Calculations with PBEsol in GPAW were carried out for 8 crystals of space group Amm2 that contain phosphorus, and the resulting formation energy, effective electron mass and volume per atom are tabulated below.

| crystal | formation energy (eV/atom) | electron mass (mₑ) | volume per atom (Å³) |
|---|---|---|---|
| TaPb2PO6 | −1.777 | 0.407 | 13.8 |
| Cd2Ag2AsPO8 | −1.243 | 0.294 | 12.9 |
| Al4AsP3 | −0.537 | 0.301 | 21.1 |
| Al4As3P | −0.462 | 0.298 | 22.3 |
| Al4SbAsP2 | −0.377 | 0.276 | 23.1 |
| Al2In2SbP3 | −0.263 | 0.120 | 24.8 |
| In4AsP3 | −0.212 | 0.027 | 25.9 |
| Al8Sb6AsP | −0.193 | 0.189 | 27.1 |

On the whole, a larger volume per atom is accompanied by a higher formation energy, though some exceptions occur. An exception to this is found in TaPb2PO6 and Cd2Ag2AsPO8. The volume per atom of TaPb2PO6 is larger (13.8 Å³ against 12.9 Å³), yet its formation energy is lower, at −1.777 eV/atom compared with −1.243 eV/atom. A mean formation energy of −0.366 eV/atom is obtained for the 5 crystals that contain aluminium, and one of −1.077 eV/atom for the rest.